The following table reports calculated values of the band gap and mean nearest-neighbour distance for 6 films with (11-20) faces, obtained at the PBEsol level in GPAW.

```
crystal,crystal structure,film,band gap (eV),mean nearest-neighbour distance (Å)
HgSnN2(11-20),P3m1,7.1 Å,0.2,2.07
ZnSiP2(11-20),R3m,5.7 Å,0.0,2.23
Cd2NF(11-20),R-3m,5.2 Å,0.0,2.24
GaInBAs3(11-20),P3m1,7.8 Å,0.7,2.28
NaS(11-20),P6_3/mmc,4.5 Å,1.7,2.42
HgSe(11-20),wurtzite,4.3 Å,1.4,2.55
```

The data suggest that the band gap is generally larger in crystals whose mean nearest-neighbour distance is larger. One departure from the trend concerns Cd2NF(11-20) and HgSnN2(11-20). Although the mean nearest-neighbour distance of Cd2NF(11-20) is larger, at 2.24 Å compared with 2.07 Å, its band gap is smaller, 0.0 eV against 0.2 eV.